# Calculated densities of states near the Fermi level for crystals that contain boron

The following table contains calculated values: the densities of states near the Fermi level of 8 crystals that contain boron, obtained with LDA in SIESTA. Before the present calculations, all structures were relaxed with PBE+D3(BJ). Unlike the other columns, the mean atomic mass is not calculated but taken from the formula.

```
crystal          DOS within 0.2 eV of the Fermi level (states/eV per atom)  mean atomic mass (u)
AlB4As5 (Fmm2)                                                        0.24                    44
InBPN (P3m1)                                                          0.22                    43
B3SbN4 (Imm2)                                                         0.21                    26
InB3N4 (Pmm2)                                                         0.12                    25
GaB3P2N2 (P3m1)                                                       0.18                    24
B4AsN3 (Imm2)                                                         0.05                    20
ScB3N4 (Imm2)                                                         0.19                    17
B2PN (P3m1)                                                           0.17                    17
```

Of the crystals listed, AlB4As5 has the highest density of states near the Fermi level, 0.24 states/eV per atom, and B4AsN3 the lowest, 0.05 states/eV per atom. As the mean atomic mass increases, the density of states near the Fermi level mostly increases too. An exception is InB3N4. Its mean atomic mass of 25 u exceeds the 17 u of ScB3N4, but its density of states near the Fermi level, 0.12 states/eV per atom, is lower than that of ScB3N4, 0.19 states/eV per atom.